**Table of band gap and volume per atom, crystals that contain aluminium**

This entry records calculated band gap and volume per atom for 6 crystals that contain aluminium. All values were obtained with rVV10 as implemented in the unnamed code.

```
crystal        structure  band gap (eV)  volume per atom (Å³)
AlBSbN              P3m1          0.000                  16.0
Al3Ga3Sb2N4         P3m1          0.000                  16.4
AlB5Sb2N4           P3m1          0.000                  12.8
Ca2Al2Se5          P-3m1          0.539                  26.5
Li3AlGa2Se3S3         Cm          0.602                  18.3
Al2Si4O11            P-1          3.905                  13.2
```

The 3 crystals that contain antimony have a mean band gap of 0.000 eV, the remaining ones a mean of 1.682 eV. For these crystals, knowing the volume per atom gives little indication of the band gap.

These results do not indicate whether every crystal listed can be prepared, and some are purely hypothetical.